Films that contain zirconium compared by work function and surface energy

Below are 11 films that contain zirconium with their work function and surface energy. The values come from PBE calculations in Quantum ESPRESSO.

```
crystal	crystal structure	film	work function (eV)	surface energy (J/m²)
ZrAs2(001)	Pnma	4.6 Å	4.90	1.0
Zr2Si3Ge(001)	C2/m	22.3 Å	4.19	1.2
ZrTe(100)	Pnma	11.1 Å	4.53	1.3
ZrP2(010)	Pnma	7.0 Å	4.47	1.4
ZrSi2(001)	Cmcm	9.2 Å	4.30	1.5
ZrTiC2(110)	P4/mmm	4.5 Å	3.35	1.5
Zr2Au(100)	I4/mmm	6.6 Å	3.55	1.6
Zr3Ti2N5(100)	C2/m	3.5 Å	3.27	1.8
Zr2NbN3(10-10)	P-3m1	8.4 Å	3.73	2.3
ZrTiN2(11-20)	R-3m	6.3 Å	2.95	2.6
ZrHfC2(11-20)	R-3m	9.9 Å	3.38	3.4
```

Where the work function is larger, the surface energy is mostly lower. The tendency does not hold for Zr2NbN3(10-10) and ZrTiC2(110). Although Zr2NbN3(10-10) has the larger work function of the two (3.73 eV, 3.35 eV), its surface energy of 2.3 J/m² is higher than the 1.5 J/m² of ZrTiC2(110). The largest work function belongs to ZrAs2(001) (4.90 eV) and the smallest to ZrTiN2(11-20) (2.95 eV).